This section collects distance to the site's neighbours and change in volume per atom for 8 point defects in crystals that contain antimony. The values are results of r2SCAN calculations carried out with the unnamed code.

| crystal | crystal structure | defect | mean distance to neighbours (Å) | change in volume (%) |
|---|---|---|---|---|
| AgSbS | Pnma | O-doped, cell of 24 atoms | 2.265 | -3.089 |
| Ga7Sb6As | R3m | P-doped, cell of 42 atoms | 2.423 | -1.664 |
| GaHgSbTe | R3m | 12.5% Se | 2.682 | -1.084 |
| Al2GaIn3Sb6 | P-4m2 | Ge-doped, cell of 24 atoms | 2.734 | -0.481 |
| HfTi2Pt4Sb4 | I-42m | Nb-doped, cell of 44 atoms | 2.666 | 0.347 |
| InSb | zinc blende | Sr-doped, cell of 32 atoms | 3.146 | 2.333 |
| FeNiSb | R3m | Ag-doped, cell of 24 atoms | 2.684 | 3.110 |
| AlGaInSb2P | C222_1 | Pb-doped, cell of 24 atoms | 2.924 | 3.198 |

There is a general tendency for the distance to the site's neighbours to be larger in crystals whose change in volume per atom is larger. An exception is found in Nb-doped HfTi2Pt4Sb4 and GaHgSbTe with 12.5% Se. The change in volume per atom is 0.347 % for Nb-doped HfTi2Pt4Sb4 and -1.084 % for GaHgSbTe with 12.5% Se, so Nb-doped HfTi2Pt4Sb4 has the larger change in volume per atom, while its distance to the site's neighbours, 2.666 Å, is smaller than that of GaHgSbTe with 12.5% Se, 2.682 Å.